The table below lists the effective hole mass, effective electron mass and volume per atom of 9 crystals that contain aluminium, as they were calculated with PBEsol in Quantum ESPRESSO. The mean atomic mass was derived from the formula of each crystal rather than from the calculations.

```json
[
  {"crystal": "ScAlMgO4 (R3m)", "hole mass (mₑ)": 0.915, "electron mass (mₑ)": 0.753, "mean atomic mass (u)": 23, "volume per atom (Å³)": 10.76},
  {"crystal": "ScAlN2 (P-6m2)", "hole mass (mₑ)": 0.383, "electron mass (mₑ)": 0.535, "mean atomic mass (u)": 25, "volume per atom (Å³)": 11.60},
  {"crystal": "Al3BN4 (Pm)", "hole mass (mₑ)": 0.822, "electron mass (mₑ)": 0.387, "mean atomic mass (u)": 18, "volume per atom (Å³)": 9.28},
  {"crystal": "Al3In2B3N8 (Pm)", "hole mass (mₑ)": 0.605, "electron mass (mₑ)": 0.323, "mean atomic mass (u)": 28, "volume per atom (Å³)": 9.65},
  {"crystal": "AlInP2 (F-43m)", "hole mass (mₑ)": 0.265, "electron mass (mₑ)": 0.272, "mean atomic mass (u)": 51, "volume per atom (Å³)": 22.76},
  {"crystal": "Zn3AlGaN4 (Cc)", "hole mass (mₑ)": 1.029, "electron mass (mₑ)": 0.234, "mean atomic mass (u)": 39, "volume per atom (Å³)": 14.15},
  {"crystal": "AlCuSe2 (I-42d)", "hole mass (mₑ)": 0.305, "electron mass (mₑ)": 0.108, "mean atomic mass (u)": 62, "volume per atom (Å³)": 21.21},
  {"crystal": "Al4GaSb5 (R3m)", "hole mass (mₑ)": 0.127, "electron mass (mₑ)": 0.066, "mean atomic mass (u)": 79, "volume per atom (Å³)": 28.96},
  {"crystal": "Ga3AlAs4 (R3m)", "hole mass (mₑ)": 0.099, "electron mass (mₑ)": 0.041, "mean atomic mass (u)": 67, "volume per atom (Å³)": 22.72}
]
```

Crystals with a higher mean atomic mass tended to have a larger volume per atom as well. One exception was Al3In2B3N8: its mean atomic mass was higher than that of ScAlMgO4 (28 u against 23 u), yet its volume per atom, 9.65 Å³, was smaller than the 10.76 Å³ of ScAlMgO4. The 4 crystals that contain nitrogen had a mean volume per atom of 11.17 Å³, the others one of 21.28 Å³.